We computed the entropy at 298 K, mean nearest-neighbour distance and longitudinal speed of sound of 15 crystals that contain strontium at the PET-OMAD-S level in UPET, and the table gathers the values.

| crystal | entropy at 298 K (J/(K·mol of atoms)) | mean nearest-neighbour distance (Å) | longitudinal speed of sound (km/s) |
|---|---|---|---|
| SrGa2H2 (P-3m1) | 24.90 | 1.87 | 4.342 |
| SrAl2H2 (P-3m1) | 20.69 | 1.91 | 5.441 |
| SrGaSnH (P3m1) | 32.27 | 2.18 | 3.809 |
| SrCuP (P6_3/mmc) | 33.44 | 2.61 | 5.122 |
| SrCaBrN (P2/m) | 33.16 | 2.65 | 4.777 |
| SrAgTeF (P4/nmm) | 41.67 | 2.69 | 3.499 |
| Sr2NCl (R-3m) | 32.87 | 2.72 | 4.688 |
| SrBrF (P4/nmm) | 36.57 | 2.72 | 3.876 |
| SrPd (Cmcm) | 45.76 | 2.94 | 3.329 |
| Sr4TeS3 (Pm-3m) | 38.63 | 3.08 | 4.557 |
| SrCa3Te4 (Pm-3m) | 41.97 | 3.19 | 3.754 |
| Sr2TeSe (P4/mmm) | 44.25 | 3.21 | 3.722 |
| SrMg2 (P6_3/mmc) | 39.90 | 3.34 | 4.081 |
| SrBi3 (Cu3Au type) | 55.52 | 3.52 | 2.733 |
| SrMg (CsCl type) | 43.56 | 3.57 | 3.665 |

SrAl2H2 has the highest longitudinal speed of sound in the table, at 5.441 km/s, and SrBi3 has the lowest longitudinal speed of sound, at 2.733 km/s. The entropy at 298 K and the longitudinal speed of sound largely run against each other here: a higher entropy at 298 K usually comes with a lower longitudinal speed of sound. One departure concerns SrCuP and SrGa2H2. With 33.44 J/(K·mol of atoms), SrCuP has a higher entropy at 298 K than SrGa2H2 with 24.90 J/(K·mol of atoms), but its longitudinal speed of sound is higher: 5.122 km/s compared with 4.342 km/s. The tendency also fails for Sr4TeS3 compared with SrGaSnH. The entropy at 298 K of Sr4TeS3 is higher (38.63 J/(K·mol of atoms) against 32.27 J/(K·mol of atoms)), and yet its longitudinal speed of sound is higher than that of SrGaSnH (4.557 km/s against 3.809 km/s).